### Computed elastic constant C44, minimum optical phonon frequency, elastic constant C13 and elastic constant C12 of crystals of space group P4mm that contain antimony

The table that follows gives calculated values of elastic constant C44, minimum optical phonon frequency, elastic constant C13 and elastic constant C12 for 13 crystals of space group P4mm that contain antimony. All calculations were run in MACE with MACE-MPA-0.

| crystal | C44 (GPa) | min. optical phonon at Γ (cm⁻¹) | C13 (GPa) | C12 (GPa) |
|---|---|---|---|---|
| CoCu3Sb2 | 42 | 77.1 | 91 | 89.2 |
| Ag3Ir3Sb2 | 23 | 51.1 | 86 | 126.0 |
| Rb2Ca2SbAs | 8 | 49.4 | 16 | 8.0 |
| FeCu3Sb2 | 33 | 71.9 | 77 | 60.8 |
| Ag3Rh3Sb2 | 33 | 56.3 | 86 | 96.5 |
| AlNi2Sb | 3 | 69.8 | 68 | 97.5 |
| Ni3Ag3Sb2 | 16 | 41.8 | 78 | 80.0 |
| InCu9SnSb | 33 | 50.6 | 87 | 87.9 |
| MnCu3Sb2 | 26 | 67.9 | 61 | 38.0 |
| BaPd2SbP | 27 | 71.0 | 42 | 22.0 |
| Th2SbIO2 | 73 | 88.1 | 93 | 86.1 |
| NaLiFe2Sb2 | 8 | 27.7 | 29 | 40.9 |
| Mn2Cu2SbAs | 3 | 38.0 | 45 | 25.8 |

Broadly speaking, minimum optical phonon frequency and elastic constant C44 move together: the crystals whose minimum optical phonon frequency is higher mostly show a higher elastic constant C44. The tendency is not without exceptions. Thus AlNi2Sb has a higher minimum optical phonon frequency than InCu9SnSb (69.8 cm⁻¹ against 50.6 cm⁻¹), yet its elastic constant C44 is lower: 3 GPa compared with 33 GPa. A further exception is provided by BaPd2SbP and Ag3Rh3Sb2. Although BaPd2SbP has the higher minimum optical phonon frequency (71.0 cm⁻¹ against 56.3 cm⁻¹), its elastic constant C44 is lower than that of Ag3Rh3Sb2 (27 GPa against 33 GPa).